**Calculated mean nearest-neighbour distance and surface energy for films with (0001) faces**

We calculated mean nearest-neighbour distance and surface energy for 14 films with (0001) faces. All values come from LDA calculations carried out in SIESTA 5.4.2.

```
crystal	crystal structure	film	mean nearest-neighbour distance (Å)	surface energy (J/m²)
Rh2O3(0001)	R-3c	7.0 Å	1.950	1.937
Na3Bi(0001)	P6_3/mmc	9.6 Å	3.079	0.346
Cu(0001)	hcp	4.2 Å	2.459	2.220
CoNi2(0001)	CdI2 type	6.0 Å	2.385	2.819
Cd(0001)	hcp	15.9 Å	2.954	0.595
Mg(0001)	hcp	10.3 Å	3.131	0.691
Rh(0001)	hcp	15.2 Å	2.631	2.692
Na3P(0001)	P6_3/mmc	8.8 Å	2.835	0.439
In3Ni2(0001)	P-3m1	15.8 Å	2.595	1.459
GeO2(0001)	P3_121	11.2 Å	1.755	1.212
Ni3S2(0001)	R32	9.3 Å	2.179	1.848
In2O3(0001)	R-3c	4.9 Å	2.029	1.516
Si3N4(0001)	P6_3/m	4.4 Å	1.666	3.409
Sb(0001)	R-3m	3.7 Å	2.933	0.355
```

The highest surface energy in the table belongs to Si3N4(0001) (3.409 J/m²), the lowest to Na3Bi(0001) (0.346 J/m²). As a rule, though not without exceptions, the mean nearest-neighbour distance is smaller for crystals whose surface energy is higher. A departure from this pattern is seen for Rh(0001) and GeO2(0001). Their surface energies are 2.692 J/m² and 1.212 J/m², so Rh(0001) has the higher surface energy, but the mean nearest-neighbour distances are 2.631 Å and 1.755 Å, so the mean nearest-neighbour distance of Rh(0001) is larger.